### Point defects in crystals that contain iron: change in volume per atom, maximum atomic spin moment and density of states near the Fermi level

VASP calculations with PBEsol give the change in volume per atom, maximum atomic spin moment and density of states near the Fermi level listed here for 20 point defects in crystals that contain iron.

```
crystal    crystal structure                                         defect  change in volume (%)  max. spin moment of an atom (μB)  DOS within 0.4 eV of the Fermi level (states/eV per atom)
FeCo7                 P4/mmm                                       14.3% Au                 7.828                              2.42                                                      1.189
Li2MnFeO4               Pmm2                                       12.5% Mg                 5.480                              3.70                                                      0.379
FeNi5Pt2              P4/mmm                                         20% Pd                 4.570                              2.92                                                      1.217
MnFe2Ni9                Cmmm                                       5.56% Ag                 2.600                              3.30                                                      0.825
GaFe3               P6_3/mmc                     Cd-doped, cell of 24 atoms                 2.474                              2.21                                                      0.777
AlFe3                  Fm-3m                     Sn-doped, cell of 32 atoms                 1.718                              2.38                                                      0.952
ScFe2               P6_3/mmc                                       12.5% Cu                 1.153                              1.50                                                      1.006
Fe5Ni3                  C222  10% Zn, +2% biaxial strain in the (001) plane                 0.794                              2.56                                                      0.984
Fe3CoNiPd               P4mm                                       16.7% Al                 0.789                              2.90                                                      0.888
Fe2Co3Ni3              P-4m2                                       8.33% Al                 0.668                              2.67                                                      0.892
TiFe               CsCl type                                         25% Co                 0.589                              0.56                                                      0.617
FeCo2B                  Pnma                                       12.5% Mn                 0.330                              2.64                                                      0.943
FeNi3             Cu3Au type                                       12.5% Zn                 0.183                              2.81                                                      0.840
Fe2CoNi                 Pmmm                                       12.5% Ru                 0.167                              2.40                                                      1.203
Fe3Co                   R-3m                                         20% Ni                -0.028                              2.41                                                      0.866
LaFeNi4                P-6m2                                       12.5% Co                -0.073                              2.54                                                      1.163
TiFe2               P6_3/mmc                                         25% Mn                -0.475                              3.06                                                      1.233
FeCO3                   R-3c                                          25% B                -0.481                              3.80                                                      0.614
Fe2CoPt                P-6m2                                         25% Al                -1.996                              2.54                                                      1.175
LaFeO3                  R-3c                                         25% Cd                -2.103                              2.68                                                      0.489
```

The largest change in volume per atom belongs to FeCo7 with 14.3% Au (7.828 %), the smallest to LaFeO3 with 25% Cd (-2.103 %). No clear trend links the maximum atomic spin moment to the change in volume per atom in these crystals. FeCo7 with 14.3% Au and Fe3Co with 20% Ni match in maximum atomic spin moment (2.42 μB against 2.41 μB) but not in change in volume per atom (7.828 % against -0.028 %).